For 10 crystals that contain phosphorus, I calculated the effective hole mass and formation energy with PBE as implemented in Quantum ESPRESSO. The results are collected in the following table.

| crystal | hole mass (mₑ) | formation energy (eV/atom) |
|---|---|---|
| Ba3GaPO7 (P6_3mc) | 5.95 | -2.558 |
| Cs5SrCaP3 (I-4m2) | 0.68 | -0.444 |
| Al5P4N (Imm2) | 0.44 | -0.655 |
| Al4PN3 (Pm) | 0.40 | -0.970 |
| Al4GaAs2P3 (Imm2) | 0.39 | -0.535 |
| Sr2CdP2 (Ibam) | 0.39 | -0.858 |
| Al8GaInP10 (Pm) | 0.37 | -0.564 |
| GaAlP2 (Pmc2_1) | 0.34 | -0.524 |
| Al5SbAs3P (R3m) | 0.27 | -0.417 |
| GaP (zinc blende) | 0.20 | -0.431 |

Of the crystals in the table, Al5SbAs3P has the highest formation energy (-0.417 eV/atom) and Ba3GaPO7 the lowest (-2.558 eV/atom). There is a general tendency for the formation energy to be lower when the effective hole mass is larger. The tendency does not hold for Cs5SrCaP3 and Sr2CdP2. The effective hole mass of Cs5SrCaP3 is larger (0.68 mₑ, against 0.39 mₑ for Sr2CdP2). Its formation energy is higher (-0.444 eV/atom, against -0.858 eV/atom).